Point defects in crystals that contain iron: maximum atomic spin moment and density of states near the Fermi level

The maximum atomic spin moment and density of states near the Fermi level given here for 8 point defects in crystals that contain iron are computed values. They come from r2SCAN+rVV10 calculations carried out with the unnamed code.

```
crystal   crystal structure                                      defect  max. spin moment of an atom (μB)  DOS within 0.4 eV of the Fermi level (states/eV per atom)
FePt3                P4/mmm                  Mn-doped, cell of 32 atoms                             4.200                                                       0.69
FeTe                 P4/nmm                Fe vacancy, cell of 31 atoms                             2.856                                                       0.54
NaFeAs               P4/nmm                Fe vacancy, cell of 23 atoms                             2.821                                                       0.43
GaFe3Co4             P4/mmm  Fe vacancy (site 3 of 3), cell of 31 atoms                             3.000                                                       0.51
Fe                      fcc                                     3.7% Co                             2.912                                                       0.88
GaFe3                 Fm-3m                                      25% Sn                             2.713                                                       0.74
FeNi3            Cu3Au type                  Hf-doped, cell of 32 atoms                             3.284                                                       0.57
Fe5SiB2              I4/mcm                   C-doped, cell of 32 atoms                             2.618                                                       0.53
```

The maximum atomic spin moment of Mn-doped FePt3 is the largest in this set, at 4.200 μB. At the other end, C-doped Fe5SiB2 has a maximum atomic spin moment of 2.618 μB. Maximum atomic spin moment and density of states near the Fermi level show no clear relation in this table. The Fe vacancy in FeTe and Fe with 3.7% Co are almost equal in maximum atomic spin moment. They are far apart in density of states near the Fermi level: 0.54 states/eV per atom against 0.88 states/eV per atom. Their values of maximum atomic spin moment are 2.856 μB and 2.912 μB.